## Tabulated defect formation energy and density of states near the Fermi level for point defects in crystals that contain silicon

The table that follows gives calculated values of defect formation energy and density of states near the Fermi level for 16 point defects in crystals that contain silicon. All calculations were run in the unnamed plane-wave code with PBEsol.

| crystal | crystal structure | defect | defect formation energy (eV) | DOS within 0.4 eV of the Fermi level (states/eV per atom) |
|---|---|---|---|---|
| CoNiSi4 | P4/mmm | Si vacancy, cell of 23 atoms | 2.45 | 0.31 |
| Pd2PtIrSi4 | Pm | Ir vacancy, cell of 31 atoms | 2.44 | 0.22 |
| HfTiSi2Ge2 | F222 | Si vacancy, cell of 35 atoms | 2.41 | 0.44 |
| CoIrSiGe | P2_1 | Ir-on-Co antisite, cell of 32 atoms | 0.25 | 0.40 |
| TiTaSi4 | F222 | Si-on-Ta antisite, cell of 48 atoms | 4.42 | 0.34 |
| SiGeSn2 | P3m1 | Sn-on-Ge antisite (next to 1 Si and 3 Sn), cell of 32 atoms | 0.26 | 0.16 |
| LaIrSi3 | I4mm | Ir vacancy, cell of 44 atoms | 3.69 | 0.33 |
| CoSi2 | fluorite | B interstitial, cell of 49 atoms | 1.27 | 0.28 |
| SiGe | C2/c | Ge vacancy, cell of 31 atoms | 1.45 | 0.22 |
| ZrSi | Pnma | O interstitial, cell of 33 atoms | -1.99 | 0.35 |
| TaW2Si6 | C2/m | W vacancy, cell of 26 atoms | 3.67 | 0.26 |
| Ti4Si3Ge | P2/m | Ti vacancy (site 1 of 2), cell of 31 atoms | 1.88 | 0.63 |
| SiSn | Ama2 | Sn vacancy (next to 2 Si and 2 Sn), cell of 47 atoms | 0.46 | 0.40 |
| PdPtSiGe | Pmc2_1 | Pt interstitial, cell of 33 atoms | 1.29 | 0.27 |
| Ta5Si3 | P6_3/mcm | Ta vacancy (8-fold site), cell of 31 atoms | 1.97 | 0.67 |
| Ti3MoSi4 | Pmmm | Ti vacancy (site 1 of 3), −1.5% biaxial strain in the (010) plane, cell of 31 atoms | 1.65 | 0.60 |

No clear relation between density of states near the Fermi level and defect formation energy emerges from this table. Averaged over the 3 crystals that contain tantalum, the defect formation energy is 3.35 eV, whereas the others average 1.35 eV. The defects are neutral, and their energies refer to atoms exchanged with the pure elements.